Elastic constant C11, Young's modulus and Poisson's ratio of crystals that contain lanthanum

For 10 crystals that contain lanthanum, we calculated the elastic constant C11, Young's modulus and Poisson's ratio with PET-OMat-S as implemented in UPET.

\begin{tabular}{lrrrr}
\hline
crystal & structure & C11 (GPa) & Young's modulus (GPa) & Poisson's ratio \\
\hline
LaMg & CsCl type & 38 & 38.6 & 0.302 \\
La3In & Cu3Au type & 48 & 41.4 & 0.312 \\
NaLaAsI & P4/mmm & 80 & 53.8 & 0.266 \\
La5Pb3Br & P6\_3/mcm & 97 & 64.7 & 0.270 \\
LaPd2Ge3 & P6/mmm & 121 & 54.6 & 0.404 \\
LaGa5Pt & P4/mmm & 147 & 111.8 & 0.245 \\
LaNiSb & half-Heusler & 179 & 99.9 & 0.297 \\
LaPd3Pt2 & P6/mmm & 188 & 130.3 & 0.344 \\
La2MoO6 & P-31m & 218 & 113.4 & 0.367 \\
LaAl2BiO6 & P4/mmm & 315 & 299.7 & 0.238 \\
\hline
\end{tabular}

Across the table, the elastic constant C11 spans from 38 GPa for LaMg up to 315 GPa for LaAl2BiO6. In most cases, the crystals with the higher Young's modulus also have the higher elastic constant C11. The tendency does not hold for La5Pb3Br and LaPd2Ge3. Although La5Pb3Br has a higher Young's modulus, 64.7 GPa compared with 54.6 GPa, its elastic constant C11 of 97 GPa is lower than the 121 GPa of LaPd2Ge3.